## Films that contain lead and their calculated minimum direct gap and ionisation energy

Here we collect 9 films that contain lead together with their minimum direct gap and ionisation energy. Every value was calculated with revTPSS, using VASP. The atomic positions and cell shapes come from an earlier relaxation with r2SCAN.

```
crystal           crystal structure    film  minimum direct gap (eV)  ionisation energy (eV)
Pb3Se2S(001)                   Immm  19.2 Å                    0.310                   4.491
PbTe(010)                 NiAs type  15.5 Å                    0.490                   4.728
Mg3SnPb2Se6(010)               C2/m  18.5 Å                    0.495                   3.995
SnPb2Te2Se(100)                Imm2   8.9 Å                    0.595                   4.394
Pb5SeS4(100)                   C2/m  18.5 Å                    0.672                   4.532
PbS(001)                  rock salt  11.9 Å                    1.497                   4.496
SnPb2Se3(11-20)               P-3m1   4.3 Å                    1.545                   4.611
PbSO3(010)                   P2_1/m   5.3 Å                    3.615                   6.172
PbF2(010)                      Pnma   7.7 Å                    4.575                   6.523
```

- Crystals with a larger minimum direct gap mostly have a higher ionisation energy as well.
- One exception: PbS(001) has a larger minimum direct gap than PbTe(010) (1.497 eV against 0.490 eV), while its ionisation energy is lower (4.496 eV against 4.728 eV).
- The same kind of exception appears with Mg3SnPb2Se6(010) and Pb3Se2S(001). Here Mg3SnPb2Se6(010) is the one with the larger minimum direct gap, 0.495 eV as opposed to 0.310 eV, yet the ionisation energy of Mg3SnPb2Se6(010), 3.995 eV, is lower than the 4.491 eV found for Pb3Se2S(001).
- The minimum direct gap is largest for PbF2(010), at 4.575 eV, and smallest for Pb3Se2S(001), at 0.310 eV.
- Averaged over the 5 crystals that contain selenium, the minimum direct gap is 0.723 eV, compared with 2.544 eV for the remaining crystals.